## Point defects in crystals that contain iron, density of states near the Fermi level and maximum atomic spin moment

8 point defects in crystals that contain iron, density of states near the Fermi level and maximum atomic spin moment. All values calculated with HSE06 in the unnamed code.

| crystal | crystal structure | defect | DOS within 0.4 eV of the Fermi level (states/eV per atom) | max. spin moment of an atom (μB) |
|---|---|---|---|---|
| FeNi3 | Cu3Au type | Re-doped, cell of 32 atoms | 0.223 | 3.577 |
| Ga4FeCo3 | P4/mmm | 25% Al | 0.352 | 2.802 |
| FePd3 | Cu3Au type | 12.5% Ni | 0.453 | 3.839 |
| FeCo2Si | Heusler | Pb-doped, cell of 32 atoms | 0.115 | 3.333 |
| AlFeCo2 | Heusler | Mn-doped, cell of 32 atoms | 0.349 | 3.553 |
| Fe | fcc | Ir-doped, cell of 27 atoms | 0.535 | 3.233 |
| FeGe2 | I4/mcm | Ni-doped, cell of 24 atoms | 0.290 | 2.817 |
| FeCo | CsCl type | 12.5% Sc | 0.307 | 3.215 |

The maximum atomic spin moment of FePd3 with 12.5% Ni, 3.839 μB, is the largest in the table. That of Ga4FeCo3 with 25% Al, 2.802 μB, is the smallest. No clear connection between density of states near the Fermi level and maximum atomic spin moment is apparent here. For Ga4FeCo3 with 25% Al and Mn-doped AlFeCo2, density of states near the Fermi level is almost the same (0.352 states/eV per atom, 0.349 states/eV per atom), while maximum atomic spin moment is clearly not (2.802 μB, 3.553 μB).